Electronic permittivity and band gap of crystals of three elements: calculated values

Below are calculated values of electronic permittivity and band gap for 11 crystals of three elements. All calculations used LDA in Quantum ESPRESSO. Structural relaxation was done separately, with r2SCAN, prior to these calculations.

```
crystal,structure,electronic relative permittivity,band gap (eV)
ZrHfO4,P-4m2,5.3,4.21
KNbO3,R3m,5.3,2.29
KNbO3,P4mm,5.6,1.53
Li2HfF6,P-31m,2.3,7.56
PbTiO3,P4mm,6.6,1.77
BaZrO3,cubic perovskite,4.9,3.10
HfPbO3,R3m,5.8,3.00
KTaO3,R-3,3.6,4.55
BaTiO3,P4mm,6.1,1.77
AlCuO2,P6_3/mmc,5.7,2.00
Li2ClF,P4/mmm,2.6,6.18
```

PbTiO3 has the highest electronic permittivity in the table, 6.6, and Li2HfF6 the lowest, 2.3. Sorting by electronic permittivity shows a tendency: a higher electronic permittivity is usually paired with a smaller band gap. One exception is HfPbO3 against KNbO3 (P4mm): HfPbO3 has the higher electronic permittivity (5.8 against 5.6), yet its band gap is larger (3.00 eV against 1.53 eV).